Selected crystals of space group C2/m: calculated bulk modulus and density of states near the Fermi level

Listed below are 8 crystals of space group C2/m with their bulk modulus and density of states near the Fermi level. All values were computed with r2SCAN using the unnamed plane-wave code.

| crystal | bulk modulus (GPa) | DOS within 0.2 eV of the Fermi level (states/eV per atom) |
|---|---|---|
| TaCo5 | 206.3 | 0.807 |
| TaPt5 | 272.9 | 0.617 |
| TaAg5 | 126.0 | 0.406 |
| TaCu5 | 170.7 | 0.361 |
| Al3Cu | 105.3 | 0.332 |
| TaIr5 | 350.0 | 0.811 |
| NbW4Mo | 287.5 | 0.377 |
| Hf2Nb4C3 | 201.6 | 0.570 |

Crystals with a higher density of states near the Fermi level tend to have a higher bulk modulus. A deviation: TaCo5 has density of states near the Fermi level 0.807 states/eV per atom and bulk modulus 206.3 GPa, while NbW4Mo has density of states near the Fermi level 0.377 states/eV per atom and bulk modulus 287.5 GPa. Although the density of states near the Fermi level of TaCo5 is higher, its bulk modulus is lower. Of the crystals listed, TaIr5 has the highest density of states near the Fermi level (0.811 states/eV per atom) and Al3Cu the lowest (0.332 states/eV per atom).